Fermi velocity, density and formation energy of crystals that contain niobium

Listed below are 7 crystals that contain niobium with their Fermi velocity, density and formation energy, as obtained from PBEsol calculations in VASP.

```
crystal  structure  mean Fermi velocity (×10⁵ m/s)  density (g/cm³)  formation energy (eV/atom)
ScNbNi2         Pm                           2.055              7.2                      -0.296
NbGe2Sb        R3m                           3.546              7.4                       0.065
TiNbSi2       Cmmm                           4.245              5.5                      -0.505
NbCu        P4/mmm                           5.438              8.9                       0.090
NbAu3       P4/mmm                           6.214             16.7                      -0.141
NbW2Mo        P4mm                           7.570             14.4                      -0.075
TaNbCN      P4/mmm                           8.570             11.6                      -0.928
```

For most crystals in the table, a higher Fermi velocity is accompanied by a higher density. Against this tendency, the density of TaNbCN (11.6 g/cm³) is lower than that of NbAu3 (16.7 g/cm³), even though the Fermi velocity of TaNbCN (8.570 ×10⁵ m/s) is higher than that of NbAu3 (6.214 ×10⁵ m/s). Among the listed crystals, the density of NbAu3 is highest and that of TiNbSi2 is lowest, with 16.7 g/cm³ and 5.5 g/cm³ respectively.